# The gap between filled and empty levels and maximum atomic spin moment of point defects in crystals that contain nitrogen from calculations

For 10 point defects in crystals that contain nitrogen, we compute the gap between filled and empty levels and maximum atomic spin moment with PBE, using VASP, and collect the results in the table below. Before these calculations, we relax the crystal structures with PBEsol.

```
crystal   crystal structure                                                                defect  gap between filled and empty levels (eV)  max. spin moment of an atom (μB)
SiGeSnN4                 Pm                                                               12.5% C                                     0.610                             0.371
Ge2SiN4              P2_1/m                            Ge vacancy (site 2 of 2), cell of 27 atoms                                     0.000                             0.614
Al2InN3                P3m1                             N vacancy (site 3 of 6), cell of 35 atoms                                     0.018                             0.153
TiPN3                  Amm2                                           P vacancy, cell of 29 atoms                                     0.096                             0.349
Y6AlInN8               C2/m                                                               12.5% C                                     0.000                             0.321
ScIn3N4               Pm-3m                                            Hg-doped, cell of 32 atoms                                     0.000                             0.097
Ge3Sn3N8                 Pm                            Ge vacancy (site 1 of 3), cell of 27 atoms                                     0.000                             0.684
LaY2N3                P-3m1                                             C-doped, cell of 24 atoms                                     0.000                             0.262
TaNb2N3                 R32  Nb vacancy, −1% biaxial strain in the (0001) plane, cell of 23 atoms                                     0.000                             0.140
Si2GeN4                  Pm                            Ge vacancy (site 2 of 2), cell of 27 atoms                                     0.000                             0.715
```

The maximum atomic spin moment ranges from 0.097 μB for Hg-doped ScIn3N4 up to 0.715 μB for the Ge vacancy in Si2GeN4. The gap between filled and empty levels does not follow the maximum atomic spin moment in any clear way here. Taking the 4 crystals that contain germanium as one group, we obtain a mean maximum atomic spin moment of 0.596 μB. The other crystals give 0.220 μB.